Calculations with PBEsol in GPAW 26.7.0 gave work function and density of states near the Fermi level for 14 films with (001) faces that contain iridium, as tabulated below.

| crystal | crystal structure | film | work function (eV) | DOS within 0.2 eV of the Fermi level (states/eV per atom) |
|---|---|---|---|---|
| IrWO4(001) | P2_1/c | 10.4 Å | 5.203 | 0.3 |
| Ni3IrSi4(001) | – | 9 Å, Ir at the surface | 4.888 | 0.4 |
| Ir2GeO6(001) | – | 10 Å, Ge at the surface | 5.951 | 0.4 |
| IrSi(001) | Pnma | 12.5 Å | 4.848 | 0.5 |
| NiPd2IrGe2(001) | P-4m2 | 12.7 Å | 4.771 | 0.5 |
| Ir2SnO6(001) | – | 10 Å, Sn at the surface | 4.756 | 0.5 |
| IrO2(001) | rutile | 9.5 Å | 5.018 | 0.7 |
| NiIrGe(001) | P4/nmm | 18.3 Å | 4.965 | 0.9 |
| Pt2Ir3(001) | – | 10 Å, Pt at the surface | 5.623 | 1.2 |
| Mn2PtIr(001) | C2/m | 4.3 Å | 4.794 | 1.3 |
| CoIr2(001) | C2/c | 8.6 Å | 5.507 | 1.3 |
| Ir2Ru3(001) | – | 9 Å, Ir at the surface | 5.510 | 1.3 |
| Co2PtIr(001) | – | 9 Å, Ir at the surface | 5.319 | 1.4 |
| Pd3Ir2(001) | Immm | 20.3 Å | 5.004 | 1.5 |

Values of work function range from 4.756 eV for Ir2SnO6(001) to 5.951 eV for Ir2GeO6(001). Density of states near the Fermi level does not follow work function in any clear way across this table.